**Elastic constant C12 and mean nearest-neighbour distance in a set of crystals of space group P-6m2**

The table gives the elastic constant C12 and mean nearest-neighbour distance of 17 crystals of space group P-6m2, all of which I computed at the r2SCAN level using the unnamed plane-wave code.

| crystal | C12 (GPa) | mean nearest-neighbour distance (Å) |
|---|---|---|
| MgBe3 | 52 | 2.352 |
| Sc2InCuO4 | 68 | 2.021 |
| Al2InCuO4 | 88 | 1.939 |
| HfNbC2 | 129 | 2.301 |
| ZrHfN2 | 151 | 2.274 |
| NbMoSiC | 160 | 2.284 |
| HfNbV2N4 | 172 | 2.119 |
| YAlN2 | 175 | 2.159 |
| VMo3N4 | 177 | 2.134 |
| LaScIn2O6 | 179 | 2.170 |
| HfWN2 | 183 | 2.197 |
| VW3N4 | 191 | 2.146 |
| Ta3VN4 | 197 | 2.177 |
| RhRu3 | 198 | 2.631 |
| HfTaNb2N4 | 203 | 2.207 |
| ZrMo3N4 | 213 | 2.191 |
| W2MoC3 | 240 | 2.196 |

RhRu3 shows the largest mean nearest-neighbour distance in the table, 2.631 Å, while Al2InCuO4 shows the smallest, 1.939 Å. I find no clear relation between the mean nearest-neighbour distance and the elastic constant C12 in this set.